Calculated effective hole mass and band gap for crystals that contain lead

The values in the table are computed ones: the effective hole mass and band gap of 7 crystals that contain lead, from PBEsol runs in FLEUR. The crystal structures were relaxed beforehand with PBE, a different method from the one used for these values. We list the mean atomic mass as well, but it is fixed by the formula and not computed in these runs.

```
crystal           structure  hole mass (mₑ)  band gap (eV)  mean atomic mass (u)
SrPbF4                 R-3m             5.5            4.5                  61.8
PbTiO3     cubic perovskite             0.4            1.6                  60.6
PbSe               P6_3/mmc             0.2            1.1                 143.1
LiPbI3     cubic perovskite             0.1            1.3                 119.0
PbTe              rock salt             0.1            0.8                 167.4
PbSe              rock salt             0.1            0.4                 143.1
Pb4Te2SeS              Pmm2             0.1            0.4                 149.4
```

There is a tendency in the table: a larger band gap mostly comes with a larger effective hole mass. The tendency does not hold for LiPbI3 and PbSe (P6_3/mmc). The band gap of LiPbI3 is larger, 1.3 eV compared with 1.1 eV, but its effective hole mass, 0.1 mₑ, is smaller than that of PbSe (P6_3/mmc), 0.2 mₑ. For the 3 crystals that contain selenium, the band gap averages 0.6 eV, compared with 2.0 eV for all the others.